## Distance to the site's neighbours and change in volume per atom for a set of point defects in crystals that contain silicon

Here we compare 13 point defects in crystals that contain silicon. For each one the table gives the distance to the site's neighbours and change in volume per atom. The values come from PBEsol calculations in GPAW 26.7.0.

| crystal | crystal structure | defect | mean distance to neighbours (Å) | change in volume (%) |
|---|---|---|---|---|
| ZrSi2 | Cmcm | Y-doped, cell of 30 atoms | 2.84 | 1.5 |
| Ti2TaNbSi4 | Pmmm | Al-doped, cell of 32 atoms | 2.77 | 0.4 |
| Si2Ge3Sn | I-4m2 | Bi-doped, cell of 30 atoms | 2.71 | 1.2 |
| WMoSi3Ge | Cm | 25% As | 2.66 | 0.2 |
| Si3Ge2Sn | P3m1 | 16.7% Pb | 2.61 | 0.5 |
| SrSi2 | P4_332 | Al-doped, cell of 24 atoms | 2.45 | 0.9 |
| Co3NiSi8 | Pm-3m | Cu-doped, cell of 48 atoms | 2.38 | 0.5 |
| Si6Ge5C | Cm | 6.67% P | 2.31 | -1.2 |
| Si2GeC | P3m1 | 11.1% P | 2.25 | -0.8 |
| Si3Ge2 | C2/m | 8.33% Co | 2.25 | -1.9 |
| SiGe2Pb | P-4m2 | B-doped, cell of 32 atoms | 2.15 | -2.7 |
| Si5SnC6 | Cm | 16.7% B | 2.05 | 3.0 |
| Si3C | R-3m | B-doped, cell of 32 atoms | 2.03 | 1.8 |

Si5SnC6 with 16.7% B has the largest change in volume per atom in the table, at 3.0 %. B-doped SiGe2Pb has the smallest, at -2.7 %. The change in volume per atom neither rises nor falls in any clear way with the distance to the site's neighbours here. The mean change in volume per atom is -0.7 % for the 7 crystals that contain germanium and 1.4 % for all others.